**Calculated effective electron mass, maximum zone-centre phonon frequency without LO shift and density of crystals that contain oxygen**

The table covers 8 crystals that contain oxygen. Each row gives the effective electron mass, maximum zone-centre phonon frequency without LO shift and density as calculated with PBEsol in GPAW 26.7.0.

```
crystal      structure  electron mass (mₑ)  max. phonon at Γ, no LO shift (cm⁻¹)  density (g/cm³)
HfTiPb2O6         P4mm               0.817                                778.46              9.1
TiSnPb2O6       P4/mmm               0.284                                741.74              8.8
Sr2ZrTiO6         I4/m               0.748                                807.14              5.4
MgAl4PbO8        F-43m               1.832                                795.19              5.1
ZnSiO3            R-3c               0.308                               1023.54              4.4
Na6Te2ClO8F      Fm-3m               0.568                                807.98              3.1
SiCO4           C222_1               0.571                               1201.03              2.8
CaSO4            F-43m               0.703                               1104.42              1.5
```

There is a tendency for the maximum zone-centre phonon frequency without LO shift to be lower where the density is higher. HfTiPb2O6 has a higher density than TiSnPb2O6 (9.1 g/cm³ vs. 8.8 g/cm³), yet the maximum zone-centre phonon frequency without LO shift of HfTiPb2O6 is higher: 778.46 cm⁻¹ vs. 741.74 cm⁻¹. The mean density is 7.8 g/cm³ among the 3 crystals that contain titanium and 3.4 g/cm³ among the others. Whether every one of these crystals can actually be made is not something these calculations tell you. Some are known only on paper.